Crystals of the Cu3Au type: density of states near the Fermi level, lattice parameter a and Fermi velocity

Below are the density of states near the Fermi level, lattice parameter a and Fermi velocity of 11 crystals of the Cu3Au type. We calculated them with r2SCAN, using GPAW 26.7.0. One column is different: the mean atomic mass is taken from the formula, not from the calculations.

```
crystal  DOS within 0.2 eV of the Fermi level (states/eV per atom)  mean atomic mass (u)  a (Å)  mean Fermi velocity (×10⁵ m/s)
Zr3Cu                                                        1.217                 84.30   4.30                            2.83
Ti3Cu                                                        1.604                 51.79   3.96                            1.61
HfRh3                                                        0.810                121.81   3.93                            4.61
Hf3Cu                                                        1.339                149.75   4.26                            2.30
ScIn3                                                        0.484                 97.35   4.48                            6.05
Ag3Pt                                                        0.256                129.67   4.06                            9.49
TaCd3                                                        0.346                129.55   4.25                            5.65
Li3La                                                        1.336                 39.93   4.83                            1.30
VCo3                                                         0.644                 56.94   3.49                            3.10
MgHg3                                                        0.337                156.52   4.48                           11.91
InCu3                                                        0.274                 76.36   3.81                           12.24
```

Knowing the lattice parameter a of a crystal here does not help to guess its Fermi velocity. The lattice parameter a ranges from 3.49 Å for VCo3 to 4.83 Å for Li3La.